Results for films with (010) faces: density of states near the Fermi level, work function and maximum atomic spin moment

The table below lists the density of states near the Fermi level, work function and maximum atomic spin moment of 8 films with (010) faces, calculated with LDA in CP2K. All calculations were performed on structures that had been relaxed beforehand with PBEsol.

| crystal | crystal structure | film | DOS within 0.2 eV of the Fermi level (states/eV per atom) | work function (eV) | max. spin moment of an atom (μB) |
|---|---|---|---|---|---|
| FeB4(010) | Pnnm | 7.9 Å | 0.34 | 6.065 | 0.54 |
| Zr2Ti2VN5(010) | Imm2 | 6.5 Å | 0.52 | 3.215 | 0.00 |
| MnCrAs2(010) | Pmc2_1 | 18.2 Å | 0.68 | 3.337 | 3.26 |
| FeNiB(010) | Ima2 | 10.0 Å | 0.74 | 3.881 | 2.84 |
| TiVSi2(010) | Cmmm | 6.3 Å | 0.81 | 4.180 | 0.81 |
| Fe3Co(010) | Immm | 5.9 Å | 0.87 | 4.627 | 2.79 |
| FeCo(010) | Cmmm | 6.0 Å | 0.91 | 4.733 | 2.89 |
| Ti2VSi3(010) | Amm2 | 3.7 Å | 1.17 | 4.724 | 0.00 |

For FeCo(010) and Ti2VSi3(010), the work function values of 4.733 eV and 4.724 eV are nearly equal, whereas the maximum atomic spin moment values of 2.89 μB and 0.00 μB are not. No clear relation between the work function and the maximum atomic spin moment can be seen in this table.